### Table of minimum optical phonon frequency and volume per atom for crystals of space group P6_3mc

We look at 8 crystals of space group P6_3mc. The table gives their minimum optical phonon frequency and volume per atom. The values were calculated in GPAW 26.7.0 with PBEsol.

| crystal | min. optical phonon at Γ (cm⁻¹) | volume per atom (Å³) |
|---|---|---|
| NbBC2 | −97.86 | 10.044 |
| VBC2 | −52.13 | 8.783 |
| HfSiC2 | 45.26 | 13.075 |
| Ge3C | 49.09 | 17.103 |
| WC | 20.83 | 12.439 |
| SiPbC2 | 53.65 | 13.953 |
| VGaC2 | 79.38 | 12.167 |
| TaBC2 | −85.18 | 10.285 |

There is a trend. A higher minimum optical phonon frequency tends to go with a larger volume per atom. The trend fails for VGaC2 and HfSiC2. Their minimum optical phonon frequency values are 79.38 cm⁻¹ and 45.26 cm⁻¹. Their volume per atom values are 12.167 Å³ and 13.075 Å³. The volume per atom of VGaC2 is smaller, although its minimum optical phonon frequency is higher. Of all the crystals, VGaC2 has the highest minimum optical phonon frequency. It is 79.38 cm⁻¹. At the other end stands NbBC2, with −97.86 cm⁻¹. Some entries in the table carry a minus sign. These are imaginary frequencies, written as negative numbers. We conclude that the structure is not stable in this form.